# Computed effective electron mass and minimum direct gap of selected crystals with the half-Heusler structure

The table below gives the effective electron mass and minimum direct gap of 8 crystals with the half-Heusler structure, all calculated with PBEsol in Elk. The geometries were taken from an earlier relaxation with r2SCAN.

| crystal | electron mass (mₑ) | minimum direct gap (eV) |
|---|---|---|
| ZrIrSb | 0.41 | 1.6 |
| TaRuBi | 0.18 | 0.8 |
| HfIrSb | 0.18 | 0.9 |
| ZrSO | 0.44 | 1.5 |
| TiIrSb | 0.64 | 1.7 |
| TaRuAs | 0.23 | 0.9 |
| NbRuBi | 0.30 | 1.5 |
| ScPdP | 0.58 | 1.0 |

Descending a group in one element gives the series TiIrSb 0.64 mₑ, ZrIrSb 0.41 mₑ, HfIrSb 0.18 mₑ, and the effective electron mass falls at every step. There is a general tendency for the effective electron mass to be larger in crystals with a larger minimum direct gap. Compared with ScPdP, ZrIrSb has the larger minimum direct gap (1.6 eV against 1.0 eV) and yet the smaller effective electron mass (0.41 mₑ against 0.58 mₑ). Splitting the table gives a mean effective electron mass of 0.24 mₑ for the 3 crystals that contain ruthenium and of 0.45 mₑ for all others.